# Calculated minimum optical phonon frequency, volume per atom and band gap of crystals of two elements

For 12 crystals of two elements, the minimum optical phonon frequency, volume per atom and band gap were calculated with optB88-vdW using VASP 6.6.1. The results are collected in the following table. The column for mean atomic mass requires no calculation of the kind described above. It is determined by the formula.

```
crystal              min. optical phonon at Γ (cm⁻¹)  mean atomic mass (u)  volume per atom (Å³)  band gap (eV)
Ag2O (antifluorite)                          −136.68                  77.2                  15.8           0.00
AgI (P4/nmm)                                   27.20                 117.4                  31.7           1.22
Bi2Se3 (R-3m)                                  40.58                 131.0                  29.5           0.23
K3Sb (Fm-3m)                                   66.41                  59.8                  37.0           0.87
VPt (Pmma)                                     79.54                 123.0                  14.3           0.00
Al3Pt2 (P-3m1)                                 98.97                  94.2                  16.3           0.00
TiSi (Cmmm)                                    99.72                  38.0                  14.7           0.00
TiIr3 (Cu3Au type)                            122.18                 156.1                  14.6           0.00
Cu3Pt (Cu3Au type)                            128.76                  96.4                  13.0           0.00
TiMo (Cmmm)                                   169.70                  71.9                  15.8           0.00
Li3As (Fm-3m)                                 176.59                  23.9                  14.3           1.31
TaN (WC type)                                 512.96                  97.5                  11.0           0.00
```

A larger volume per atom generally goes together with a lower minimum optical phonon frequency in this table. The tendency does not hold for TiMo and VPt. Although the volume per atom of TiMo is larger (15.8 Å³, compared with 14.3 Å³), its minimum optical phonon frequency of 169.70 cm⁻¹ is higher than the 79.54 cm⁻¹ of VPt. Another exception concerns K3Sb and Ag2O. Of the two, K3Sb has the larger volume per atom, 37.0 Å³ as opposed to 15.8 Å³. Its minimum optical phonon frequency, however, is higher than that of Ag2O, at 66.41 cm⁻¹ against −136.68 cm⁻¹. TaN shows the highest minimum optical phonon frequency, 512.96 cm⁻¹, whereas Ag2O shows the lowest, −136.68 cm⁻¹.

For clarity: imaginary phonon frequencies are recorded in the table as negative numbers. A structure with such frequencies is not stable in the form considered.